## Computed band gaps of selected crystals of space group P3_221

Listed are 6 crystals of space group P3_221 with their band gaps, as calculated by PBE in ABINIT. The column of mean atomic mass is derived from the chemical formula alone.

```
crystal  mean atomic mass (u)  band gap (eV)
Te                     127.60          0.174
SnO2                    50.24          1.838
S                       32.06          2.471
TiO2                    26.62          3.399
SiO2                    20.03          5.732
CO2                     14.67          6.164
```

Values of the band gap range from 0.174 eV for Te to 6.164 eV for CO2. The order of the crystals by band gap is the exact reverse of their order by mean atomic mass.